### Calculated elastic constant C33, elastic constant C13 and elastic constant C44 of crystals of space group R3m

The table below lists the elastic constant C33, elastic constant C13 and elastic constant C44 of 16 crystals of space group R3m, calculated with rev-vdW-DF2 in CP2K 2026.2.

\begin{tabular}{lrrr}
\hline
crystal & C33 (GPa) & C13 (GPa) & C44 (GPa) \\
\hline
HfSeS & 41 & 12 & 7.4 \\
ZnSnS2 & 28 & 9 & 7.8 \\
Hg2TeSe & 63 & 28 & 9.0 \\
InSe & 33 & 13 & 9.6 \\
ScGe2SbTe5 & 38 & 17 & 10.6 \\
Al2TeC & 107 & 22 & 22.9 \\
BiSbSe3 & 42 & 24 & 26.1 \\
GeSnTeSe & 38 & 23 & 26.6 \\
AlGaSbAs & 112 & 26 & 28.3 \\
GeSb2Se4 & 44 & 24 & 28.4 \\
GeSnS2 & 43 & 29 & 28.5 \\
SnBiSbTe4 & 41 & 23 & 29.4 \\
GeSe & 40 & 25 & 31.8 \\
Ge4Se3S & 41 & 27 & 33.8 \\
Al5As3P2 & 148 & 36 & 38.2 \\
Sb2Te2S & 57 & 31 & 38.5 \\
\hline
\end{tabular}

The highest elastic constant C44 in the table belongs to Sb2Te2S (38.5 GPa), the lowest to HfSeS (7.4 GPa). A higher elastic constant C13 mostly goes together with a higher elastic constant C44 in this table. One departure from the trend concerns Hg2TeSe and SnBiSbTe4. With an elastic constant C13 of 28 GPa, Hg2TeSe lies above SnBiSbTe4 at 23 GPa, but its elastic constant C44, 9.0 GPa, is lower than that of SnBiSbTe4, 29.4 GPa.